**Crystals of 5 elements: minimum direct gap and effective electron mass from calculations**

For 11 crystals of 5 elements we calculated the minimum direct gap and effective electron mass with PBEsol in GPAW, and the table collects the results. We didn't compute the mean atomic mass. It is set by the formula of each crystal.

| crystal | structure | minimum direct gap (eV) | electron mass (mₑ) | mean atomic mass (u) |
|---|---|---|---|---|
| MgZnCd4Te4Se2 | P3m1 | 0.471 | 0.1 | 100.64 |
| ZnCdCu4Si2Se8 | Pm | 0.411 | 0.1 | 69.99 |
| CsRbTlSbCl6 | F-43m | 1.101 | 0.2 | 75.72 |
| RbAg3IBrCl2 | P4/mmm | 2.019 | 0.2 | 85.85 |
| CsKInAgCl6 | P4/nmm | 0.748 | 0.3 | 60.74 |
| HfSiGePbO8 | P2 | 1.586 | 0.3 | 51.20 |
| KCdHCO3 | P-6m2 | 1.313 | 0.3 | 30.36 |
| Ba4Y2ScSbSe10 | Cm | 1.149 | 0.4 | 93.53 |
| MgHfTiPbO6 | F-43m | 1.794 | 0.5 | 55.39 |
| NaPTeH2O3 | Cm | 2.903 | 0.5 | 28.95 |
| BaMgWMoO8 | I-4 | 3.206 | 1.6 | 47.45 |

The minimum direct gap is largest for BaMgWMoO8 (3.206 eV) and smallest for ZnCdCu4Si2Se8 (0.411 eV). If you sort by effective electron mass, the minimum direct gap tends to climb along with it. It is a tendency, not a strict rule.

Not every pair fits. For Ba4Y2ScSbSe10 the effective electron mass is 0.4 mₑ and for RbAg3IBrCl2 it is 0.2 mₑ, so Ba4Y2ScSbSe10 is ahead there. Its minimum direct gap, however, is smaller: 1.149 eV for Ba4Y2ScSbSe10, 2.019 eV for RbAg3IBrCl2. Group the crystals into those that contain oxygen, 5 of them, and the others. The mean minimum direct gap is 2.160 eV for the first group and 0.983 eV for the second.